Exercise: mean nearest-neighbour distance and formation energy for a set of crystals of three elements

Consider the following 19 crystals of three elements. Their mean nearest-neighbour distance and formation energy were calculated using VASP 6.6.1 at the PBE level, and the results are given in the table. The mean atomic mass column is obtained from the formula alone, not from the computed results.

| crystal | mean atomic mass (u) | mean nearest-neighbour distance (Å) | formation energy (eV/atom) |
|---|---|---|---|
| ZnGeO3 (C2/c) | 37 | 1.813 | -1.55 |
| InAlN2 (P-4m2) | 42 | 1.991 | -0.58 |
| Mg3CdO4 (C2/m) | 31 | 2.133 | -2.24 |
| Ta3Nb4N7 (I4/mmm) | 72 | 2.192 | -0.97 |
| ZrNb5N6 (P-3m1) | 53 | 2.215 | -1.13 |
| LaLuO3 (I4/mcm) | 72 | 2.226 | -3.47 |
| CoPtSi2 (P2_1) | 78 | 2.365 | -0.43 |
| Zn2SeS (Pmc2_1) | 60 | 2.393 | -0.75 |
| PbPSe3 (P2_1/c) | 95 | 2.399 | -0.33 |
| Pt6Si3Ge (C2/m) | 133 | 2.506 | -0.59 |
| NbCo6Mo (P4/mmm) | 68 | 2.527 | -0.10 |
| ScNbSi2 (Pmn2_1) | 49 | 2.540 | -0.74 |
| NbMoSi4 (Cmme) | 50 | 2.643 | -0.47 |
| In3Cu4Sn (Pmm2) | 90 | 2.658 | 0.03 |
| In5SbAs4 (R3m) | 100 | 2.694 | -0.20 |
| Cu3IBr2 (P-3m1) | 80 | 2.751 | -0.09 |
| Zr6Ga2Co (P-62m) | 83 | 2.769 | -0.42 |
| Na5AuSb2 (R-3m) | 69 | 3.019 | -0.45 |
| TlBiTe2 (R-3m) | 167 | 3.251 | -0.31 |

As a general tendency, where the mean nearest-neighbour distance is larger, the formation energy is higher too. Compare Na5AuSb2 with NbCo6Mo: Na5AuSb2 has the larger mean nearest-neighbour distance, 3.019 Å as against 2.527 Å, and yet its formation energy (-0.45 eV/atom) is lower than that of NbCo6Mo (-0.10 eV/atom). ZrNb5N6 and LaLuO3 have almost the same mean nearest-neighbour distance, 2.215 Å and 2.226 Å, but clearly different formation energies: -1.13 eV/atom and -3.47 eV/atom.